# Crystals that contain titanium: density, mean nearest-neighbour distance and formation energy

For 9 crystals that contain titanium we calculated the density, mean nearest-neighbour distance and formation energy with WC in SIESTA, and the table collects those values. Keep in mind that the mean atomic mass comes from the formula, not from the calculations.

| crystal | density (g/cm³) | mean nearest-neighbour distance (Å) | formation energy (eV/atom) | mean atomic mass (u) |
|---|---|---|---|---|
| Ti3Se2O4 (C2) | 2.763 | 1.932 | -2.29 | 40.6 |
| TiAl4Cu (I4/mmm) | 3.297 | 2.630 | -0.02 | 36.6 |
| NaTi2O4 (spinel) | 3.777 | 2.030 | -3.00 | 26.1 |
| Ti3N2O3 (Cmc2_1) | 3.990 | 1.924 | -2.63 | 27.5 |
| HfTiGe2O8 (I-4m2) | 6.229 | 1.812 | -2.56 | 41.6 |
| Ba2TiNbO6 (Fm-3m) | 6.461 | 2.179 | -3.24 | 51.1 |
| TiAlWC (P6_3mc) | 8.456 | 2.270 | -0.54 | 67.7 |
| Ti3Ag5 (Amm2) | 8.531 | 2.805 | 0.08 | 85.4 |
| TiPt (CsCl type) | 12.981 | 2.723 | -0.80 | 121.5 |

Among these crystals, Ti3Ag5 has the largest mean nearest-neighbour distance, 2.805 Å, while HfTiGe2O8 has the smallest, 1.812 Å. Now compare mean nearest-neighbour distance with formation energy: crystals with a larger mean nearest-neighbour distance mostly have a higher formation energy too. Against the trend, Ba2TiNbO6 has a larger mean nearest-neighbour distance than HfTiGe2O8, 2.179 Å against 1.812 Å, and a formation energy that is lower, -3.24 eV/atom against -2.56 eV/atom.

It is worth keeping in mind that some of these crystals exist only on paper. The calculations say nothing about whether each one can actually be made.